Computed change in volume per atom and distance to the site's neighbours of point defects in crystals that contain silicon

For 8 point defects in crystals that contain silicon, the change in volume per atom and distance to the site's neighbours were calculated with PBE, using GPAW, and are given in the following table.

| crystal | crystal structure | defect | change in volume (%) | mean distance to neighbours (Å) |
|---|---|---|---|---|
| TiSiC2 | P3m1 | 25% B | 5.538 | 2.100 |
| Si9Ge5 | C2 | 5.56% Mg | 1.810 | 2.586 |
| Si7Ge3 | R3m | Mg-doped, cell of 30 atoms | 1.691 | 2.563 |
| Si4GeC3 | Cmm2 | Bi-doped, −3% biaxial strain in the (110) plane, cell of 32 atoms | 1.350 | 2.398 |
| Cr3Si | Pm-3n | 25% Ga | 1.348 | 2.563 |
| Si3Pb | R3m | 8.33% As | 1.292 | 2.654 |
| Si2Ge | Cm | 12.5% P | −1.357 | 2.379 |
| Cd4SiSnO8 | F-43m | 12.5% Al | −2.972 | 2.010 |

The largest distance to the site's neighbours in the table belongs to Si3Pb with 8.33% As, with 2.654 Å, and the smallest to Cd4SiSnO8 with 12.5% Al, with 2.010 Å. For the crystals in the table, the change in volume per atom does not follow the distance to the site's neighbours in any evident way.